Calculations with r2SCAN in VASP supply the ionisation energy, band gap and surface energy of the 18 films that contain aluminium gathered in the following table.

\begin{tabular}{lrrrrr}
\hline
crystal & crystal structure & film & ionisation energy (eV) & band gap (eV) & surface energy (J/m²) \\
\hline
AlIn2Sb2As(010) & Imm2 & 19.8 Å & 4.8 & 0.68 & 0.5 \\
AlGa2InP4(010) & Cm & 3.9 Å & 6.0 & 2.29 & 0.6 \\
Ga3AlAs4(11-20) & P3m1 & 10.0 Å & 5.4 & 1.62 & 0.7 \\
Al4GaSb4As(010) & Cm & 6.5 Å & 5.2 & 0.36 & 0.7 \\
AlGa2AsP2(11-20) & P3m1 & 3.9 Å & 5.9 & 2.23 & 0.7 \\
AlGaInAs3(11-20) & P3m1 & 6.2 Å & 5.4 & 0.69 & 0.7 \\
AlGa4P5(11-20) & R3m & 3.8 Å & 5.9 & 2.26 & 0.7 \\
Al3Ga3Sb2As4(010) & Cm & 18.8 Å & 4.9 & 0.85 & 0.8 \\
Al2O3(100) & C2/m & 17.4 Å & 7.1 & 5.23 & 0.8 \\
AlGeP(11-20) & P3m1 & 3.9 Å & 5.5 & 1.30 & 0.9 \\
Al3As2P(11-20) & P3m1 & 9.9 Å & 5.7 & 1.22 & 0.9 \\
AlGaAsP(010) & Cm & 5.9 Å & 5.6 & 0.70 & 0.9 \\
NbAlO4(010) & P2\_12\_12 & 4.9 Å & 6.8 & 2.95 & 1.2 \\
ScAlN2(11-20) & R3m & 6.6 Å & 4.4 & 2.37 & 1.6 \\
Al2Si2O7(001) & C2/c & 4.4 Å & 6.5 & 4.49 & 1.7 \\
Al3GaO6(11-20) & R-3 & 4.9 Å & 7.7 & 4.08 & 1.7 \\
Al2GaInN4(100) & I-4 & 6.8 Å & 5.1 & 0.44 & 2.9 \\
Sc3AlN4(11-20) & R-3m & 7.7 Å & 3.4 & 0.57 & 2.9 \\
\hline
\end{tabular}

Between Sc3AlN4(11-20) and Al3GaO6(11-20) lies the full spread in ionisation energy, from 3.4 eV to 7.7 eV. A larger band gap is, for the most part, accompanied by a higher ionisation energy. For ScAlN2(11-20), the band gap of 2.37 eV exceeds the 0.70 eV of AlGaAsP(010), yet its ionisation energy is lower, 4.4 eV against 5.6 eV, contrary to the trend. The 4 crystals that contain oxygen have a mean ionisation energy of 7.0 eV, the others one of 5.2 eV.